# Crystals that contain ruthenium and their calculated densities

For 8 crystals that contain ruthenium, the densities were computed at the PET-OMat-S level with UPET 0.3.1. The results are collected in the table. The column of mean atomic masses is taken from the formulas and does not stem from the calculations.

```
crystal            mean atomic mass (u)  density (g/cm³)
RuW (Imma)                        142.5            15.38
RhRu (P2/m)                       102.0            12.18
HfRuN2 (P3m1)                      76.9            10.78
CoRu (P3m1)                        80.0            10.71
Nb3Ru2N5 (R-3m)                    55.1             8.72
Al4NiRhRu2 (Cmmm)                  59.0             7.39
Al3CuRu (I4mm)                     49.1             5.89
Al6CoRu3 (P3m1)                    52.4             5.73
```

The highest density in the table is found for RuW (15.38 g/cm³), the lowest for Al6CoRu3 (5.73 g/cm³). Where the mean atomic mass is higher, the density is, as a rule, higher too. This tendency is not followed by CoRu and HfRuN2. Although CoRu has the higher mean atomic mass (80.0 u against 76.9 u), its density is lower (10.71 g/cm³ against 10.78 g/cm³).